This table holds calculated outward shift of the neighbours and maximum shift of a host atom for 15 antimony vacancies. The method is PBE, the program VASP.

\begin{tabular}{lrrrr}
\hline
crystal & crystal structure & defect & mean outward shift of neighbours (Å) & max. shift of a host atom (Å) \\
\hline
Ga3Sb2P & P3m1 & Sb vacancy (site 3 of 4), cell of 35 atoms & -0.80 & 2.966 \\
AlInSbP & R3m & Sb vacancy, cell of 27 atoms & -0.16 & 1.215 \\
GaIn2Sb3 & P3m1 & Sb vacancy (next to 4 In), cell of 23 atoms & -0.24 & 0.906 \\
Li2PtSb & F-43m & Sb vacancy, cell of 31 atoms & -0.38 & 0.899 \\
Al3GaSb4 & Cm & Sb vacancy (site 3 of 4), cell of 31 atoms & -0.31 & 0.794 \\
B2SbAs & P-4m2 & Sb vacancy, cell of 31 atoms & -0.19 & 0.766 \\
AlInSbAs & R3m & Sb vacancy, −1.2\% biaxial strain in the (0001) plane, cell of 27 atoms & -0.25 & 0.724 \\
Al3Ga2Sb5 & R3m & Sb vacancy (site 1 of 5), cell of 29 atoms & -0.17 & 0.663 \\
BiSb3Te6 & Cm & Sb vacancy (site 2 of 3), cell of 29 atoms & 0.07 & 0.593 \\
SrHfCu2Sb4 & P4mm & Sb vacancy (site 2 of 3), cell of 31 atoms & -0.54 & 0.550 \\
Ag3SbS3 & R3c & Sb vacancy, cell of 27 atoms & -0.04 & 0.430 \\
SbAs4 & C2/m & Sb vacancy, cell of 29 atoms & -0.13 & 0.377 \\
LaSb2As3 & P-6m2 & Sb vacancy, cell of 23 atoms & 0.10 & 0.224 \\
InAu2SnSb2 & R3m & Sb vacancy (10-fold site), cell of 23 atoms & -0.09 & 0.198 \\
Sb4Te5Se & Cm & Sb vacancy (site 3 of 4), cell of 29 atoms & 0.00 & 0.182 \\
\hline
\end{tabular}

A larger outward shift of the neighbours tends to go with a smaller maximum shift of a host atom. Compare the Sb vacancy in AlInSbP with the Sb vacancy in SrHfCu2Sb4: outward shift of the neighbours -0.16 Å against -0.54 Å, maximum shift of a host atom 1.215 Å against 0.550 Å. The outward shift of the neighbours of the Sb vacancy in AlInSbP is larger, and still its maximum shift of a host atom is larger. The largest outward shift of the neighbours in the table belongs to the Sb vacancy in LaSb2As3, 0.10 Å, the smallest to the Sb vacancy in Ga3Sb2P, -0.80 Å.